# Calculated degree of spin polarisation near the Fermi level and density of states near the Fermi level for crystals that contain nickel

This table holds degree of spin polarisation near the Fermi level and density of states near the Fermi level for 18 crystals that contain nickel, each obtained from r2SCAN calculations run in VASP. All geometries come from a prior relaxation with LDA.

| crystal | degree of spin polarisation (%) | DOS within 0.2 eV of the Fermi level (states/eV per atom) |
|---|---|---|
| MnFe2NiB4 (Pm) | 20 | 0.3 |
| FeNiB2 (Amm2) | 22 | 0.3 |
| Fe3NiB2 (Fmm2) | 32 | 0.4 |
| Fe2Ni4SiGe (P4/mmm) | 38 | 0.6 |
| MnFeNi6 (P4/mmm) | 40 | 0.5 |
| Fe2CoNiB4 (Pm) | 40 | 0.4 |
| Fe5Ni2Pt3 (P2/m) | 45 | 0.5 |
| Fe2CoNiB2 (Fmm2) | 48 | 0.6 |
| Fe3Ni3Pt2 (P4mm) | 54 | 0.6 |
| NiPd (R-3m) | 56 | 0.6 |
| FeNi3Pt4 (P-4m2) | 56 | 0.8 |
| Fe5Ni3 (Cmmm) | 63 | 0.7 |
| Fe2Ni3 (C2/m) | 66 | 0.8 |
| Co3Ni3Pt2 (P4mm) | 69 | 0.9 |
| Co2Ni2Cu (R3m) | 70 | 0.9 |
| Fe2CoNi (P4/mmm) | 71 | 0.9 |
| Fe5Co3Ni2 (P4/mmm) | 72 | 0.8 |
| Fe4CoNiPd2 (R3m) | 74 | 0.9 |

Fe4CoNiPd2 has the highest degree of spin polarisation near the Fermi level in the table, 74 %, and MnFe2NiB4 the lowest, 20 %. The degree of spin polarisation near the Fermi level and the density of states near the Fermi level tend to increase together across the table. The trend breaks for Fe5Ni2Pt3 and Fe2Ni4SiGe. Although the degree of spin polarisation near the Fermi level of Fe5Ni2Pt3 is higher, at 45 % against 38 %, its density of states near the Fermi level of 0.5 states/eV per atom is lower than the 0.6 states/eV per atom of Fe2Ni4SiGe. Another case is Fe5Co3Ni2 against Co3Ni3Pt2. The degree of spin polarisation near the Fermi level is 72 % for Fe5Co3Ni2 and 69 % for Co3Ni3Pt2, so Fe5Co3Ni2 has the higher degree of spin polarisation near the Fermi level. Its density of states near the Fermi level, however, is lower, at 0.8 states/eV per atom compared with 0.9 states/eV per atom for Co3Ni3Pt2. Mean degree of spin polarisation near the Fermi level: 32 % for the 5 entries that contain boron, 60 % for the rest.

Some of these crystals exist only on paper, and calculations of this kind do not show which of them can be made.